For 10 crystals of space group P4/mmm, we calculated the volume per atom and density with PBE, using the unnamed plane-wave code. The results are collected in the table. Unlike the other columns, the mean atomic mass comes straight from the formula and not from the calculations.

| crystal | volume per atom (Å³) | mean atomic mass (u) | density (g/cm³) |
|---|---|---|---|
| SiSe4 | 34.6 | 69 | 3.306 |
| KAs2 | 28.1 | 63 | 3.727 |
| CaZr | 28.3 | 66 | 3.846 |
| InGe2O2 | 21.1 | 58 | 4.604 |
| TiGe4 | 19.5 | 68 | 5.757 |
| Al5Co2Ni3 | 11.9 | 43 | 5.969 |
| TaAl2 | 21.4 | 78 | 6.082 |
| CdTe | 27.1 | 120 | 7.359 |
| TiMo3Ge8 | 15.6 | 76 | 8.154 |
| TaTlH4 | 11.5 | 65 | 9.331 |

The highest density in the table belongs to TaTlH4 and the lowest density to SiSe4. As a tendency, a crystal with a larger volume per atom has a lower density. CdTe and TiGe4 go against this tendency. The volume per atom is 27.1 Å³ for CdTe and 19.5 Å³ for TiGe4, so it is larger for CdTe, but the density of CdTe is higher: 7.359 g/cm³ compared with 5.757 g/cm³. Density is the mean atomic mass divided by the volume per atom. For CdTe the mean atomic mass is 120 u, compared with 68 u for TiGe4, and this heavier mass outweighs the larger volume per atom. That is why CdTe is the denser of the two.